For each of 10 point defects in crystals that contain potassium, we calculated the distance to the site's neighbours and gap between filled and empty levels with PBEsol, using VASP 6.6.1.

<table>
<tr><th>crystal</th><th>crystal structure</th><th>defect</th><th>mean distance to neighbours (Å)</th><th>gap between filled and empty levels (eV)</th></tr>
<tr><td>RbKIBr</td><td>P4/mmm</td><td>Se-doped, cell of 32 atoms</td><td>3.3904</td><td>0.170</td></tr>
<tr><td>K2S</td><td>antifluorite</td><td>Se-doped, cell of 24 atoms</td><td>3.2487</td><td>2.283</td></tr>
<tr><td>K2BrCl</td><td>R-3m</td><td>S-doped, cell of 28 atoms</td><td>3.2148</td><td>0.350</td></tr>
<tr><td>KCl</td><td>rock salt</td><td>Ba-doped, cell of 32 atoms</td><td>3.0520</td><td>0.000</td></tr>
<tr><td>K2PdCl4</td><td>P4/mmm</td><td>Sr-doped, +0.75% biaxial strain in the (001) plane, cell of 28 atoms</td><td>3.0255</td><td>0.000</td></tr>
<tr><td>KCd4P3</td><td>R-3m</td><td>6.25% Ag, −3% biaxial strain in the (0001) plane</td><td>2.4101</td><td>0.000</td></tr>
<tr><td>RbKNb2O6</td><td>Amm2</td><td>8.33% N</td><td>2.0081</td><td>0.518</td></tr>
<tr><td>KBi2SbO6</td><td>R3</td><td>As-doped, cell of 40 atoms</td><td>1.8869</td><td>2.555</td></tr>
<tr><td>K2WO4</td><td>C2/m</td><td>Nb-doped, cell of 28 atoms</td><td>1.8514</td><td>0.044</td></tr>
<tr><td>KBe2BO3F2</td><td>R32</td><td>Zn-doped, cell of 36 atoms</td><td>1.8296</td><td>0.356</td></tr>
</table>

Although the distance to the site's neighbours of Se-doped K2S (3.2487 Å) is close to that of S-doped K2BrCl (3.2148 Å), their gap between filled and empty levels differs clearly, at 2.283 eV and 0.350 eV. We see no consistent pattern linking distance to the site's neighbours to gap between filled and empty levels among these crystals.